**Crystals of space group Amm2: mean nearest-neighbour distance, maximum zone-centre phonon frequency without LO shift and formation energy**

Mean nearest-neighbour distance, maximum zone-centre phonon frequency without LO shift and formation energy, calculated with PET-OMat-S in UPET 0.3.1, for 11 crystals of space group Amm2. Values are below. Mean atomic mass here is a formula value, not an output of the runs.

| crystal | mean nearest-neighbour distance (Å) | mean atomic mass (u) | max. phonon at Γ, no LO shift (cm⁻¹) | formation energy (eV/atom) |
|---|---|---|---|---|
| KLuHf2Se6 | 2.70 | 104 | 253.3 | -1.22 |
| YScSb4 | 3.12 | 103 | 162.2 | -0.59 |
| NiPd5Si2Ge | 2.42 | 80 | 361.6 | -0.59 |
| PdIrSi | 2.39 | 109 | 415.0 | -0.51 |
| W3Mo2N5 | 2.19 | 81 | 571.8 | -0.29 |
| GaIn3Sb4 | 2.79 | 113 | 178.3 | -0.11 |
| KB2C6 | 1.63 | 15 | 1330.6 | -0.08 |
| Fe6CoNi | 2.46 | 57 | 296.2 | -0.01 |
| Al13Co2Sn | 2.64 | 37 | 364.2 | 0.03 |
| Nb2Co3Mo3 | 2.57 | 81 | 268.2 | 0.18 |
| MnWC2 | 1.81 | 66 | 896.7 | 0.66 |

As mean nearest-neighbour distance goes up, maximum zone-centre phonon frequency without LO shift mostly goes down. A few rows do not fit. Not all pairs follow. For Al13Co2Sn, mean nearest-neighbour distance is 2.64 Å and maximum zone-centre phonon frequency without LO shift is 364.2 cm⁻¹. For Fe6CoNi, mean nearest-neighbour distance is 2.46 Å and maximum zone-centre phonon frequency without LO shift is 296.2 cm⁻¹. So the larger mean nearest-neighbour distance comes with the higher maximum zone-centre phonon frequency without LO shift here. The maximum zone-centre phonon frequency without LO shift of KB2C6 is the highest here, 1330.6 cm⁻¹. That of YScSb4 is the lowest, 162.2 cm⁻¹.